## Films with (110) faces: ionisation energy, minimum direct gap and electron affinity

The table below lists the ionisation energy, minimum direct gap and electron affinity of 14 films with (110) faces, as calculated with HSE06@PBE in GPAW. The underlying structures are those obtained from an earlier relaxation with r2SCAN.

```json
[
  {"crystal": "SnO2(110)", "crystal structure": "rutile", "film": "6.8 Å", "ionisation energy (eV)": 9.114, "minimum direct gap (eV)": 2.729, "electron affinity (eV)": 6.394},
  {"crystal": "ZnO(110)", "crystal structure": "P4_2/mnm", "film": "5.9 Å", "ionisation energy (eV)": 7.861, "minimum direct gap (eV)": 3.248, "electron affinity (eV)": 4.613},
  {"crystal": "InAgS2(110)", "crystal structure": "I-42d", "film": "6.3 Å", "ionisation energy (eV)": 6.648, "minimum direct gap (eV)": 2.564, "electron affinity (eV)": 4.084},
  {"crystal": "AlAs(110)", "crystal structure": "zinc blende", "film": "12.1 Å", "ionisation energy (eV)": 5.734, "minimum direct gap (eV)": 2.282, "electron affinity (eV)": 4.035},
  {"crystal": "CdSe(110)", "crystal structure": "zinc blende", "film": "6.5 Å", "ionisation energy (eV)": 6.192, "minimum direct gap (eV)": 2.223, "electron affinity (eV)": 3.969},
  {"crystal": "GaAgSe2(110)", "crystal structure": "I-42d", "film": "4.2 Å", "ionisation energy (eV)": 6.706, "minimum direct gap (eV)": 3.474, "electron affinity (eV)": 3.489},
  {"crystal": "ZnSe(110)", "crystal structure": "zinc blende", "film": "6.0 Å", "ionisation energy (eV)": 6.364, "minimum direct gap (eV)": 2.921, "electron affinity (eV)": 3.443},
  {"crystal": "Nb2O5(110)", "crystal structure": "C2/m", "film": "3.7 Å", "ionisation energy (eV)": 7.948, "minimum direct gap (eV)": 4.619, "electron affinity (eV)": 3.412},
  {"crystal": "YAsO4(110)", "crystal structure": "I4_1/amd", "film": "5.0 Å", "ionisation energy (eV)": 8.883, "minimum direct gap (eV)": 5.500, "electron affinity (eV)": 3.384},
  {"crystal": "SiGe(110)", "crystal structure": "zinc blende", "film": "9.8 Å, H-capped", "ionisation energy (eV)": 4.812, "minimum direct gap (eV)": 1.674, "electron affinity (eV)": 3.138},
  {"crystal": "ZnTe(110)", "crystal structure": "zinc blende", "film": "8.6 Å", "ionisation energy (eV)": 5.687, "minimum direct gap (eV)": 2.642, "electron affinity (eV)": 3.044},
  {"crystal": "CaC2(110)", "crystal structure": "I4/mmm", "film": "8.1 Å", "ionisation energy (eV)": 5.801, "minimum direct gap (eV)": 3.342, "electron affinity (eV)": 2.897},
  {"crystal": "Sr2SeS(110)", "crystal structure": "P4/mmm", "film": "15.5 Å", "ionisation energy (eV)": 5.222, "minimum direct gap (eV)": 3.390, "electron affinity (eV)": 1.832},
  {"crystal": "C(110)", "crystal structure": "diamond", "film": "18.9 Å, H-capped", "ionisation energy (eV)": 3.487, "minimum direct gap (eV)": 2.678, "electron affinity (eV)": 0.809}
]
```

As a rule, those crystals whose ionisation energy is higher also have an electron affinity that is larger. An exception is YAsO4(110) compared with AlAs(110). Its ionisation energy is higher: 8.883 eV versus 5.734 eV. Its electron affinity is smaller: 3.384 eV versus 4.035 eV.

Those 4 crystals in the table that contain oxygen average 4.451 eV in electron affinity, while the others average 3.074 eV. The electron affinity is largest for SnO2(110), with 6.394 eV, and smallest for C(110), with 0.809 eV.